The band gap, volume per atom and density in this table were calculated for 15 crystals that contain hydrogen with AM05. The calculations were run in SIESTA 5.4.2.

```
crystal    structure  band gap (eV)  volume per atom (Å³)  density (g/cm³)
K2HI          P4/mmm           2.96                38.667              2.2
RbNaHI          P4mm           3.47                34.691              2.8
K4H3I          Pm-3m           3.10                33.188              1.8
RbKH2         P4/mmm           2.77                25.531              2.1
SrH2        fluorite           0.65                16.650              3.0
YHSe           P-6m2           1.45                16.204              5.8
MgH4Cl2O2       C2/m           5.45                13.430              1.8
AlGa3H12        R-3m           0.48                12.459              2.1
AlGaH6          Imma           0.89                12.291              1.7
V2GeSnH2        Pmm2           0.00                11.410              7.2
VGeH           P-6m2           0.00                10.313              6.7
PtH        rock salt           0.00                 8.868             18.4
YH3            Fm-3m           0.00                 8.329              4.6
CuH        rock salt           0.00                 6.954              7.7
NiH        rock salt           0.00                 6.158              8.0
```

Taken as a whole, the table shows a tendency for the band gap to be larger in crystals whose volume per atom is larger. For K2HI (volume per atom 38.667 Å³, band gap 2.96 eV) and MgH4Cl2O2 (volume per atom 13.430 Å³, band gap 5.45 eV), the tendency fails: the larger volume per atom belongs to K2HI, yet its band gap is smaller. Among the 3 crystals that contain iodine, the band gap averages 3.18 eV, while the others average 0.97 eV.